## Computed Poisson's ratio, elastic constant C44, lattice parameter a and elastic constant C11 for a set of crystals of space group P4/nmm that contain chlorine

For 7 crystals of space group P4/nmm that contain chlorine, the Poisson's ratio, elastic constant C44, lattice parameter a and elastic constant C11 listed here were obtained from calculations with PET-OMat-S, carried out in UPET 0.3.1.

| crystal | Poisson's ratio | C44 (GPa) | a (Å) | C11 (GPa) |
|---|---|---|---|---|
| YClO | 0.3162 | 22.2 | 3.916 | 150.1 |
| LaClO | 0.2975 | 26.1 | 4.133 | 128.1 |
| CaClF | 0.2923 | 27.8 | 3.918 | 95.7 |
| SrClF | 0.2898 | 23.3 | 4.172 | 83.3 |
| BaClF | 0.3057 | 17.3 | 4.451 | 67.9 |
| CsLiCl2 | 0.3287 | 4.7 | 4.950 | 26.6 |
| CsLiBrCl | 0.3216 | 5.0 | 5.158 | 22.3 |

At the upper end of the range in lattice parameter a stands CsLiBrCl, with 5.158 Å. At the lower end stands YClO, with 3.916 Å. Taken as a whole, the table shows a smaller lattice parameter a for crystals whose elastic constant C11 is higher. An exception is found in LaClO and CaClF. The elastic constant C11 of LaClO is higher (128.1 GPa against 95.7 GPa), but its lattice parameter a, at 4.133 Å, is larger than that of CaClF, at 3.918 Å. In the series CaClF 3.918 Å, SrClF 4.172 Å, BaClF 4.451 Å, only one element changes, descending one group of the periodic table, and the lattice parameter a increases at each step.